The table lists maximum shift of a host atom, outward shift of the neighbours and density of states near the Fermi level for 6 selenium vacancies in crystals that contain sulfur, all calculated with PBE+D3(BJ) in VASP.

```
crystal      crystal structure                                      defect  max. shift of a host atom (Å)  mean outward shift of neighbours (Å)  DOS within 0.4 eV of the Fermi level (states/eV per atom)
Hf2TeSe2S                 P3m1  Se vacancy (site 2 of 2), cell of 23 atoms                          0.046                                  0.00                                                       0.34
NbMoSe2S2                P-6m2                Se vacancy, cell of 23 atoms                          0.050                                 -0.05                                                       0.32
TiPt3Se7S                   Pm  Se vacancy (site 1 of 7), cell of 23 atoms                          0.061                                  0.01                                                       0.30
Ta2Mo2Se3S5                 Pm  Se vacancy (site 1 of 3), cell of 23 atoms                          0.129                                 -0.06                                                       0.47
TaMoSe2S2                P-6m2                Se vacancy, cell of 23 atoms                          0.132                                 -0.10                                                       0.44
Pt4Te3Se4S                P3m1  Se vacancy (site 3 of 4), cell of 35 atoms                          0.146                                 -0.01                                                       0.36
```

The Se vacancy in TiPt3Se7S has the largest outward shift of the neighbours, at 0.01 Å. The Se vacancy in TaMoSe2S2 has the smallest, at -0.10 Å. Where the density of states near the Fermi level is higher, the outward shift of the neighbours tends to be smaller. The trend fails for the Se vacancy in Hf2TeSe2S and the Se vacancy in NbMoSe2S2. Although the density of states near the Fermi level of the Se vacancy in Hf2TeSe2S is higher (0.34 states/eV per atom, against 0.32 states/eV per atom), its outward shift of the neighbours is larger, at 0.00 Å against -0.05 Å. Mean outward shift of the neighbours: -0.07 Å for the 3 crystals that contain molybdenum, 0.00 Å for the rest.